Band gaps: calculated values for crystals of space group Pmmn

The table lists the band gaps of 8 crystals of space group Pmmn, calculated with r2SCAN in the unnamed plane-wave code. The mean atomic mass is not a calculated result. It follows directly from the chemical formula.

```
crystal  mean atomic mass (u)  band gap (eV)
AlCu3                      54            0.0
Ta2O5                      63            2.9
ZrBrN                      62            2.2
InSb                      118            0.0
CsNO3                      39            3.7
CrBrO                      49            2.2
NiSi                       43            0.0
CrN                        33            0.3
```

Of the crystals in the table, 3 contain oxygen. Their mean band gap is 2.9 eV, against 0.5 eV for the remaining crystals. The table shows no clear relation between band gap and mean atomic mass.